For 16 crystals of 5 elements, we collect here the formation energy, density and mean nearest-neighbour distance as calculated with PBEsol using VASP.

| crystal | structure | formation energy (eV/atom) | density (g/cm³) | mean nearest-neighbour distance (Å) |
|---|---|---|---|---|
| NiPt4WMoSi5 | Pm | −0.4976 | 12.1 | 2.43 |
| Ni8Cu2Ag2SnSb3 | I4/mmm | −0.0964 | 9.9 | 2.56 |
| Li2TaNb3In2N8 | C222 | −0.7097 | 8.0 | 2.14 |
| Ba2LaCu2BiO7 | Pmm2 | −2.0106 | 7.4 | 2.20 |
| MgZn2Cd2HgO6 | Cm | −1.2998 | 6.7 | 2.05 |
| Na4Ag3AuTe2Se2 | Fmm2 | −0.5172 | 6.2 | 2.87 |
| Zn3AlGa2In3O12 | Cm | −1.8665 | 6.2 | 1.96 |
| CdCuAgGeTe4 | I-4 | −0.1236 | 6.1 | 2.61 |
| ScZn2GaIn2O8 | Pm | −1.9972 | 5.9 | 2.00 |
| BaNaZrNbO6 | F-43m | −3.0072 | 5.4 | 2.17 |
| YSc3AlInN6 | Cm | −1.4694 | 5.4 | 2.16 |
| Rb2InAgBr5Cl | I4mm | −1.2632 | 4.4 | 2.86 |
| Rb2ZnSeSO6 | R-3m | −1.5047 | 4.4 | 1.92 |
| Al3Ga2In3P7N | Cm | −0.3292 | 4.0 | 2.29 |
| YSc3Si6N8O6 | Cm | −2.1062 | 3.7 | 1.76 |
| Al6GaInAs2P6 | Cm | −0.4604 | 3.3 | 2.38 |

Broadly, crystals with a larger mean nearest-neighbour distance also tend to have a higher formation energy. Not every crystal follows this pattern. Compare BaNaZrNbO6 and Rb2ZnSeSO6, whose mean nearest-neighbour distance values are 2.17 Å and 1.92 Å, respectively. Although the mean nearest-neighbour distance of BaNaZrNbO6 is larger, its formation energy (−3.0072 eV/atom) is lower than that of Rb2ZnSeSO6 (−1.5047 eV/atom). Although BaNaZrNbO6 and YSc3AlInN6 are almost identical in mean nearest-neighbour distance (2.17 Å versus 2.16 Å), they differ noticeably in formation energy (−3.0072 eV/atom versus −1.4694 eV/atom).